For 10 cadmium vacancies, the defect formation energy and maximum shift of a host atom were computed with the unnamed code using r2SCAN. The values are collected in the table below.

```
crystal      crystal structure                                                defect  defect formation energy (eV)  max. shift of a host atom (Å)
Cd5HgSeS5                 P31m            Cd vacancy (next to 4 S), cell of 35 atoms                          4.39                          0.113
ZnCd2S3                   Imm2                          Cd vacancy, cell of 29 atoms                          4.48                          0.174
CdHgS2                     R3m                          Cd vacancy, cell of 27 atoms                          4.19                          0.184
Cd2SeS                  P4/mmm   Cd vacancy (next to 2 S and 4 Se), cell of 31 atoms                          2.72                          0.190
Zn3CdO4                   P3m1            Cd vacancy (site 2 of 2), cell of 47 atoms                          5.00                          0.194
CdTe                  wurtzite                          Cd vacancy, cell of 35 atoms                          2.97                          0.252
RbCd4As3                  R-3m            Cd vacancy (3-fold site), cell of 31 atoms                          2.09                          0.289
Zn5Cd5Te8S2                 Cm            Cd vacancy (site 4 of 5), cell of 39 atoms                          2.52                          0.291
ZnCdTe2                    R3m                          Cd vacancy, cell of 27 atoms                          2.63                          0.325
Zn2Cd3TeSe4               Imm2  Cd vacancy (next to 2 Se and 2 Te), cell of 29 atoms                          2.40                          0.919
```

The table shows a general tendency for the defect formation energy to decrease with increasing maximum shift of a host atom, even if individual crystals depart from it. Counter to this trend, the maximum shift of a host atom of the Cd vacancy in Zn3CdO4 (0.194 Å) is larger than that of the Cd vacancy in Cd5HgSeS5 (0.113 Å), and yet the defect formation energy of the Cd vacancy in Zn3CdO4 (5.00 eV) is higher than that of the Cd vacancy in Cd5HgSeS5 (4.39 eV). Splitting the table, one finds a mean maximum shift of a host atom of 0.447 Å among the 4 crystals that contain tellurium and of 0.191 Å among the others. The defects are neutral, and their energies refer to atoms exchanged with the pure elements.